For 19 crystals that contain carbon, the volume per atom and maximum atomic spin moment were computed with PBE. The program used was VASP. The table summarises the results. The mean atomic mass given in the table is not a result of the calculations. It follows directly from the chemical formula.

```
crystal      structure  volume per atom (Å³)  mean atomic mass (u)  max. spin moment of an atom (μB)
Mn2CrPC           Cmcm                 10.55                    41                               2.0
ScFe5Sn2C2      I4/mmm                 12.97                    59                               1.8
La6V23C          Fm-3m                 17.15                    67                               0.0
TaNb2FeC2     P6_3/mmc                 12.93                    74                               1.9
Mn3SnC           Pm-3m                 11.76                    59                               1.1
Ti3Be2FeC        Fd-3m                 11.72                    33                               0.6
Y3Cr6Co7C2      P6/mmm                 13.10                    56                               1.3
Cr6Pb5BC          Amm2                 17.80                   105                               2.5
Nb3Ni3C          Fd-3m                 13.21                    67                               0.0
Ta3Fe3C          Fd-3m                 13.18                   103                               2.0
Lu5Cr19C6         Cmmm                 12.54                    64                               1.3
CaCr2GeC          Cmcm                 14.82                    46                               0.0
InFe22C6         Fm-3m                 10.14                    49                               2.9
Mn2GaFeC        P4/mmm                 10.92                    49                               1.5
Mn6AlGaC2        Fm-3m                 11.01                    45                               1.4
Ti3Cr3Al2C4       P3m1                 11.57                    33                               1.5
SrCo4C            Pnma                 13.07                    56                               1.4
Ta3Al2CoC        Fd-3m                 13.96                    95                               0.0
Zn5Co7BC2         Pmma                 10.42                    52                               0.3
```

- The table suggests a connection between mean atomic mass and volume per atom. Crystals with a higher mean atomic mass usually show a larger volume per atom as well.
- Not every crystal fits this picture. For Lu5Cr19C6 the mean atomic mass is 64 u, which is higher than the 46 u of CaCr2GeC, but for CaCr2GeC the volume per atom is 14.82 Å³, and that of Lu5Cr19C6, 12.54 Å³, is smaller.
- A further exception concerns InFe22C6 and Ti3Be2FeC: InFe22C6 has the higher mean atomic mass (49 u against 33 u), yet its volume per atom is smaller than that of Ti3Be2FeC (10.14 Å³ against 11.72 Å³).
- Averaged over the 4 crystals that contain manganese, the volume per atom comes to 11.06 Å³, compared with 13.24 Å³ for the others.